The outward shift of the neighbours, density of states near the Fermi level and maximum shift of a host atom given here for 9 point defects in crystals that contain carbon are computed values. They come from PBE calculations carried out with GPAW.

| crystal | crystal structure | defect | mean outward shift of neighbours (Å) | DOS within 0.4 eV of the Fermi level (states/eV per atom) | max. shift of a host atom (Å) |
|---|---|---|---|---|---|
| Si6Ge5C | P3m1 | Ge-on-Si antisite (site 2 of 6), cell of 36 atoms | 0.04 | 0.1 | 0.05 |
| MoSi3C4 | P3m1 | Mo-on-Si antisite (site 2 of 3), cell of 32 atoms | 0.09 | 0.4 | 0.10 |
| MgZrCu2C2 | P4/mmm | C vacancy, cell of 23 atoms | -0.09 | 0.5 | 0.10 |
| NbSi2C3 | P3m1 | Si vacancy (site 2 of 2), cell of 23 atoms | 0.20 | 0.3 | 0.23 |
| Si7C | P-43m | Si-on-C antisite, cell of 32 atoms | 0.36 | 0.1 | 0.36 |
| Ge5C | P-62m | C-on-Ge antisite (next to 1 C), cell of 36 atoms | -0.34 | 0.1 | 0.36 |
| Si2GeC | P3m1 | Ge-on-Si antisite (site 5 of 6), cell of 36 atoms | 0.37 | 0.2 | 0.37 |
| Si6GeC5 | Cm | Ge-on-C antisite (site 1 of 5), cell of 24 atoms | 0.31 | 0.1 | 0.38 |
| Si3Ge2C | Imm2 | Ge-on-C antisite, cell of 30 atoms | 0.37 | 0.1 | 0.41 |

Of all crystals listed, the Ge-on-C antisite in Si3Ge2C has the largest maximum shift of a host atom (0.41 Å). The Ge-on-Si antisite in Si6Ge5C has the smallest maximum shift of a host atom (0.05 Å). Crystals with a larger outward shift of the neighbours tend to have a larger maximum shift of a host atom. The trend is not strict. The Mo-on-Si antisite in MoSi3C4 and the C-on-Ge antisite in Ge5C run against this trend. The Mo-on-Si antisite in MoSi3C4 has the larger outward shift of the neighbours (0.09 Å against -0.34 Å). Yet its maximum shift of a host atom is smaller, at 0.10 Å against 0.36 Å.